### Crystals that contain titanium: calculated mean nearest-neighbour distance, product of resistivity and mean free path and elastic constant C11

Here I report calculated mean nearest-neighbour distance, product of resistivity and mean free path and elastic constant C11 for 17 crystals that contain titanium. All values come from PBEsol calculations carried out in the unnamed code.

```
crystal            mean nearest-neighbour distance (Å)  resistivity × mean free path (×10⁻¹⁶ Ω m²)  C11 (GPa)
KTiS2 (P-3m1)                                     2.62                                      17.476      107.7
Ti2AlCu (I4/mmm)                                  2.73                                       7.138      165.1
Ti3AlCu2 (P4/mmm)                                 2.68                                       9.421      166.7
TiAl2Ag (I-4m2)                                   2.75                                       9.908      169.9
TiGa2Ag (P-6m2)                                   2.75                                      15.592      172.5
Ti2CuRh (P4mm)                                    2.57                                      11.726      208.6
TiTaGe2 (P4mm)                                    2.64                                       9.926      218.4
HfTiAl4 (F-43m)                                   2.74                                      56.300      259.8
MgTiPt2 (P4/mmm)                                  2.73                                      11.209      265.1
TiNb2Ru3 (P-3m1)                                  2.67                                       7.531      321.0
TiTaB2 (P4/mmm)                                   2.26                                       9.046      398.1
TiNbMoC2 (R3m)                                    2.12                                      14.659      471.3
TiMoC (I-4m2)                                     2.03                                      14.773      471.4
HfTi2CN2 (P-3m1)                                  2.16                                       9.221      500.2
Hf2TiCN2 (P-3m1)                                  2.21                                       9.503      511.8
HfTiN2 (P4/mmm)                                   2.18                                       6.263      518.2
TiTaWC3 (I4mm)                                    2.13                                       9.422      628.2
```

Crystals with a higher elastic constant C11 tend to have a smaller mean nearest-neighbour distance. An exception is found for HfTiAl4 and KTiS2: the elastic constant C11 of HfTiAl4 is higher (259.8 GPa against 107.7 GPa), yet its mean nearest-neighbour distance is larger (2.74 Å against 2.62 Å). In terms of elastic constant C11, TiTaWC3 (628.2 GPa) and KTiS2 (107.7 GPa) mark the two ends of the set.